### Minimum direct gap and interlayer binding energy of sheets that contain selenium

The following 6 sheets that contain selenium are listed with their minimum direct gap and interlayer binding energy, as calculated with LDA in the program SIESTA.

```
crystal                      form  minimum direct gap (eV)  binding energy of the two layers (J/m²)
ZnSnSe2      parallel, Se over Se                    0.707                                   0.1430
Ga2TeSe      parallel, Te over Se                    0.871                                   0.0921
Bi2TeSe2     parallel, Se over Se                    0.897                                   0.1283
PtSe2        parallel, Se over Se                    1.033                                   0.1549
MoSeS         parallel, S over Se                    1.159                                   0.1598
MoSe2     turned 180°, Se over Mo                    1.561                                   0.2849
```

Of the crystals in the table, MoSe2 has the largest minimum direct gap at 1.561 eV, and ZnSnSe2 has the smallest, at 0.707 eV. Crystals with a higher interlayer binding energy tend to have a larger minimum direct gap as well. One counterexample is ZnSnSe2, whose interlayer binding energy of 0.1430 J/m² is higher than that of Ga2TeSe (0.0921 J/m²), although its minimum direct gap, 0.707 eV, is smaller than the 0.871 eV of Ga2TeSe.